We used VASP with PBE to calculate the maximum shift of a host atom, gap between filled and empty levels and outward shift of the neighbours of 6 selenium vacancies. The table shows what came out.

```
crystal,crystal structure,defect,max. shift of a host atom (Å),gap between filled and empty levels (eV),mean outward shift of neighbours (Å)
PtSe2,–,"Se vacancy, sheet, cell of 35 atoms",0.068,0.6,0.0
Mn6TeSe5,R32,"Se vacancy (site 2 of 2), cell of 23 atoms",0.253,0.0,0.2
Se,P3_121,"Se vacancy, cell of 26 atoms",0.431,0.3,-0.3
Bi2Sb2Te3Se3,–,"Se vacancy (next to 3 Bi and 3 Sb), sheet, cell of 19 atoms",0.603,0.5,0.0
ZnCdSeS,P3m1,"Se vacancy (next to 4 Cd), cell of 31 atoms",0.700,1.3,-0.2
ZnSe,zinc blende,"Se vacancy, cell of 31 atoms",0.754,1.5,-0.1
```

The gap between filled and empty levels ranges from 0.0 eV for the Se vacancy in Mn6TeSe5 up to 1.5 eV for the Se vacancy in ZnSe. In general, the maximum shift of a host atom and the gap between filled and empty levels go up together, although not in every case. The Se vacancy in Se and the Se vacancy in PtSe2 depart from this pattern. The maximum shift of a host atom is larger for the Se vacancy in Se (0.431 Å) than for the Se vacancy in PtSe2 (0.068 Å), yet the gap between filled and empty levels of the Se vacancy in Se, at 0.3 eV, is smaller than the 0.6 eV found for the Se vacancy in PtSe2.